This table gives the distance to the site's neighbours, density of states near the Fermi level, substitution energy and change in volume per atom of 6 ruthenium-doped crystals, as obtained from PBEsol calculations carried out in GPAW 26.7.0.

```
crystal   crystal structure                      defect  mean distance to neighbours (Å)  DOS within 0.4 eV of the Fermi level (states/eV per atom)  substitution energy (eV)  change in volume (%)
CoSi2              fluorite  Ru-doped, cell of 24 atoms                            2.411                                                        0.4                      0.99                   2.2
Al4CuIr                I422  Ru-doped, cell of 24 atoms                            2.549                                                        0.4                      0.65                  -0.1
ZrCo2Si2             I4/mmm  Ru-doped, cell of 25 atoms                            2.295                                                        0.6                      0.35                   1.7
LiGa2Ni             Heusler  Ru-doped, cell of 32 atoms                            2.577                                                        0.3                      0.18                   1.2
AlNi              CsCl type  Ru-doped, cell of 32 atoms                            2.524                                                        0.5                      0.04                   1.0
FeNiAs4                R-3m  Ru-doped, cell of 24 atoms                            2.537                                                        0.6                     -0.10                   1.5
```

The change in volume per atom is largest for Ru-doped CoSi2 (2.2 %) and smallest for Ru-doped Al4CuIr (-0.1 %). Looking down the table, one sees that the distance to the site's neighbours mostly runs opposite to the change in volume per atom: crystals with a larger change in volume per atom usually have a smaller distance to the site's neighbours. The trend does not hold for Ru-doped CoSi2 and Ru-doped ZrCo2Si2. Although Ru-doped CoSi2 has the larger change in volume per atom of the two (2.2 % against 1.7 %), its distance to the site's neighbours is larger than that of Ru-doped ZrCo2Si2 (2.411 Å against 2.295 Å).

The defects are neutral, and their energies refer to atoms exchanged with the pure elements.